# Volume per atom and density of crystals of space group Cmmm

The table lists the volume per atom and density of 14 crystals of space group Cmmm, calculated with MACE-MPA-0 in MACE.

| crystal | volume per atom (Å³) | density (g/cm³) |
|---|---|---|
| HfWN | 14.03 | 14.8 |
| Ni5Pd2Pt | 12.76 | 11.4 |
| AgRu | 15.91 | 10.9 |
| ZrHf2NbN4 | 11.63 | 10.7 |
| TiTaN | 12.99 | 10.3 |
| Al4Ni3Ag | 13.04 | 6.2 |
| ZrHfSe4 | 26.89 | 6.0 |
| NbInO4 | 12.96 | 5.8 |
| BaSr2Zr2SnO9 | 14.70 | 5.7 |
| VSbSe2O2 | 17.98 | 5.6 |
| ZrSi | 18.21 | 5.4 |
| V2AlB2 | 10.21 | 4.9 |
| HfTi3S4O4 | 15.25 | 4.7 |
| V2O5 | 11.97 | 3.6 |

The volume per atom ranges from 10.21 Å³ for V2AlB2 to 26.89 Å³ for ZrHfSe4. For these crystals, the volume per atom does not follow the density in any clear way. Density is the mean atomic mass divided by the volume per atom. With the mass in u and the volume in Å³, multiplying by 1.6605 gives the density in g/cm³.

Whether each of these crystals can be made is not shown by calculations of this kind, and a few of them exist only on paper.